The table lists band gaps for 6 crystals that contain calcium, calculated with HSE06+D4 in the unnamed plane-wave code. Structures were relaxed beforehand with PBE. The mean atomic mass is not a calculated result but follows from the formula.

| crystal | band gap (eV) | mean atomic mass (u) |
|---|---|---|
| CaMg2N2 (P-3m1) | 3.1 | 23.3 |
| Ca2Mg4AsN3 (Cm) | 0.7 | 29.4 |
| CaMg2AsN (C2/m) | 1.2 | 35.5 |
| SrCaO2 (R-3m) | 4.9 | 39.9 |
| Ca2Mg4As3N (Cm) | 1.2 | 41.6 |
| CaMg2As2 (P-3m1) | 1.9 | 47.7 |

Of all entries, SrCaO2 has the largest band gap, at 4.9 eV, and Ca2Mg4AsN3 the smallest, at 0.7 eV. Here the mean atomic mass and the band gap are not clearly related.